**Films that contain silicon: density of states near the Fermi level and work function**

For 19 films that contain silicon we tabulate the density of states near the Fermi level and work function. These are computed results, obtained with LDA using VASP 6.6.1. Note for reference: the atomic positions and cells were relaxed with r2SCAN before these calculations were run.

| crystal | crystal structure | film | DOS within 0.2 eV of the Fermi level (states/eV per atom) | work function (eV) |
|---|---|---|---|---|
| CaSiGe(11-20) | R3m | 7.8 Å | 0.42 | 3.40 |
| BaPtSi3(100) | I4mm | 11.0 Å | 0.43 | 3.76 |
| Ti2MoSi6(001) | C222 | 19.4 Å | 0.53 | 3.95 |
| LaNiSi2(001) | Cmcm | 6.1 Å | 0.76 | 3.97 |
| Hf3Si2(100) | P4/mbm | 14.0 Å | 0.87 | 4.08 |
| CeCu2Si2(100) | I4/mmm | 8.1 Å | 2.73 | 4.13 |
| Ti2SiGe(100) | Pmn2_1 | 9.2 Å | 0.63 | 4.17 |
| HfVSi(100) | P4/nmm | 3.6 Å | 1.30 | 4.18 |
| ZrTiSi2Ge2(100) | C2 | 8.7 Å | 0.50 | 4.28 |
| NbSi2(0001) | P6_222 | 11.0 Å | 0.77 | 4.32 |
| BaPt4Si4(100) | I4/m | 16.9 Å | 0.34 | 4.48 |
| TiSi(001) | Pnma | 5.0 Å | 1.27 | 4.51 |
| WMoSi3Ge(010) | Amm2 | 6.8 Å | 0.75 | 4.55 |
| TiTa2Si3Ge3(001) | C2 | 6.7 Å | 0.93 | 4.57 |
| ZrNi2Si2(100) | I4/mmm | 11.2 Å | 0.76 | 4.81 |
| MoSiC2(11-20) | R3m | 9.3 Å | 0.46 | 4.84 |
| CoPtSiGe(010) | Pmc2_1 | 6.0 Å | 0.57 | 4.93 |
| CoNiSiGe(110) | Pmm2 | 6.7 Å | 0.65 | 4.96 |
| IrSi2(111) | fluorite | 6.6 Å | 0.51 | 5.19 |

The work function ranges from 3.40 eV for CaSiGe(11-20) up to 5.19 eV for IrSi2(111). The work function and the density of states near the Fermi level show no obvious connection across these crystals. Although CeCu2Si2(100) and Ti2SiGe(100) are almost matched in work function (4.13 eV versus 4.17 eV), they are well apart in density of states near the Fermi level (2.73 states/eV per atom versus 0.63 states/eV per atom).